**Table of density of states near the Fermi level and defect formation energy for point defects in crystals that contain silicon**

For 18 point defects in crystals that contain silicon I calculated the density of states near the Fermi level and defect formation energy with PBEsol, running the calculations in GPAW. The table lists the results.

```
crystal     crystal structure                                                       defect  DOS within 0.4 eV of the Fermi level (states/eV per atom)  defect formation energy (eV)
CaNi4Si2Pb              P-6m2                          Si-on-Pb antisite, cell of 32 atoms                                                       0.60                          -0.4
TiTaNb2Si4               Pmm2  Ti-on-Nb antisite (next to 6 Si and 4 Ti), cell of 32 atoms                                                       0.53                          -0.2
VW4Si7Ge3                  Cm                   Si vacancy (site 3 of 7), cell of 29 atoms                                                       0.39                           2.7
WSiC2                  P6_3mc             Si-on-C antisite (4-fold site), cell of 32 atoms                                                       0.39                           1.1
MoSi3C4                  P3m1                    C vacancy (site 3 of 4), cell of 31 atoms                                                       0.35                           1.4
TiWSi4                   F222                                  W vacancy, cell of 35 atoms                                                       0.35                           2.6
Ni4SiGe3                   Pm                                 Si vacancy, cell of 31 atoms                                                       0.33                           2.4
SiPb3C2                     –    Si-on-Pb antisite (next to 1 Si), sheet, cell of 24 atoms                                                       0.32                           0.9
Pt2Si                  I4/mmm                                 Pt vacancy, cell of 23 atoms                                                       0.31                           0.8
W3MoSi7Ge                Pmm2   Ge-on-W antisite (next to 1 Ge and 9 Si), cell of 24 atoms                                                       0.28                           5.0
NbAlSiC                   R3m                          Si-on-Al antisite, cell of 28 atoms                                                       0.28                           0.4
HfTiSi4                  Amm2                                 Hf vacancy, cell of 29 atoms                                                       0.26                           3.1
ZrCuSiAs               P4/nmm                          Cu-on-Si antisite, cell of 32 atoms                                                       0.25                           1.0
Co3NiSi8                 Pmmm                            Si interstitial, cell of 25 atoms                                                       0.20                           3.0
Si5Ge6C                  P3m1                   Ge vacancy (site 2 of 6), cell of 35 atoms                                                       0.20                           1.7
Si4GeC                   Imm2                                  C vacancy, cell of 29 atoms                                                       0.19                           0.8
Li15Si4                 I-43d                            Si interstitial, cell of 39 atoms                                                       0.16                           1.2
Si3GeSn2                 P3m1  Si-on-Sn antisite (next to 3 Ge and 1 Si), cell of 24 atoms                                                       0.08                          -0.1
```

The defect formation energy and the density of states near the Fermi level appear unrelated in this set of crystals. I find the highest density of states near the Fermi level for the Si-on-Pb antisite in CaNi4Si2Pb (0.60 states/eV per atom) and the lowest density of states near the Fermi level for the Si-on-Sn antisite in Si3GeSn2 (0.08 states/eV per atom).

These are neutral defects. Any atom added or removed is taken from or given to the pure element.